## Results for films that contain tantalum: ionisation energy, electron affinity and band gap

Below are ionisation energy, electron affinity and band gap of 6 films that contain tantalum, all computed with r2SCAN using the unnamed code. All crystal structures had been relaxed with PBE before these calculations.

```
crystal        crystal structure    film  ionisation energy (eV)  electron affinity (eV)  band gap (eV)
YTaO4(001)                  P2_1  10.8 Å                     3.7                     0.7           2.95
TiTaO4(110)               I4_1md   9.5 Å                     4.6                     4.3           0.29
Ta2O5(010)                  Pmmn  19.7 Å                     5.9                     4.4           1.55
TaAgS3(110)                 Cmcm  13.2 Å                     5.8                     5.6           0.22
YTaPb2O6(010)               Amm2   6.2 Å                     5.8                     2.0           3.78
TaAlN2O(010)                  Cc  12.2 Å                     5.3                     3.5           1.77
```

Crystals whose band gap is larger tend to have a smaller electron affinity. Compared with TiTaO4(110), Ta2O5(010) has a larger band gap (1.55 eV, 0.29 eV) and still a larger electron affinity (4.4 eV, 4.3 eV). The band gap spans from 0.22 eV for TaAgS3(110) to 3.78 eV for YTaPb2O6(010).